The following table gives the product of resistivity and mean free path, Drude plasma energy and Fermi velocity of 8 elemental crystals. Every value in it was calculated with LDA in Elk. These values rest on structures that had already been relaxed, using PBEsol rather than the present method.

```
crystal,structure,resistivity × mean free path (×10⁻¹⁶ Ω m²),Drude plasma energy (eV),mean Fermi velocity (×10⁵ m/s)
K,bcc,21.72,4.236,8.29
Li,fcc,9.42,6.582,7.81
Ta,bcc,4.10,9.155,6.12
Pd,fcc,4.03,7.485,2.97
Nb,bcc,3.81,9.471,5.74
Rh,fcc,3.21,10.238,6.20
Al,fcc,4.94,12.582,15.05
Mg,hcp,9.16,7.921,9.33
```

Where the Drude plasma energy is higher, the product of resistivity and mean free path is mostly smaller. I would point to Al and Pd as a case that goes against this. Although Al has the higher Drude plasma energy (12.582 eV, compared with 7.485 eV), its product of resistivity and mean free path (4.94 ×10⁻¹⁶ Ω m²) is larger than that of Pd (4.03 ×10⁻¹⁶ Ω m²). If we sort the table by product of resistivity and mean free path, Rh comes at one end with 3.21 ×10⁻¹⁶ Ω m² and K at the other with 21.72 ×10⁻¹⁶ Ω m².